Listed below are 12 point defects in crystals that contain phosphorus together with their maximum gap near the Fermi level and maximum atomic spin moment. All values were obtained from PBEsol calculations performed in CP2K. Prior to these calculations, all structures had been relaxed using r2SCAN.

```
crystal    crystal structure                                      defect  max. gap near the Fermi level (eV)  max. spin moment of an atom (μB)
Cu2AgPS4              Pmn2_1                  Pb-doped, cell of 32 atoms                                0.32                              0.27
GaP              zinc blende                  Cr-doped, cell of 54 atoms                                0.40                              3.36
CdP2                  Pna2_1   P vacancy (site 1 of 2), cell of 23 atoms                                0.52                              0.37
CdSiP2                 I-42d                   V-doped, cell of 40 atoms                                0.54                              2.91
AlGa4InP6               P3m1  Ga vacancy (site 2 of 4), cell of 35 atoms                                0.75                              0.61
BP               zinc blende           B-on-P antisite, cell of 54 atoms                                1.02                              0.00
CuAgPO4               P2_1/c          Ag-on-P antisite, cell of 28 atoms                                1.04                              0.00
Al6PN5                    Cm  Al vacancy (site 1 of 6), cell of 35 atoms                                1.05                              0.65
Mg3P2                  P-3m1  Mg vacancy (6-fold site), cell of 29 atoms                                1.25                              0.00
Na2PHO4                 P2_1                  Cl-doped, cell of 32 atoms                                1.79                              0.65
Li3PO4                Pmn2_1                                    8.33% Mn                                2.18                              4.17
BPO4                     I-4                  Si-doped, cell of 30 atoms                                7.04                              0.21
```

The values of the maximum atomic spin moment and of the maximum gap near the Fermi level appear unrelated across these crystals.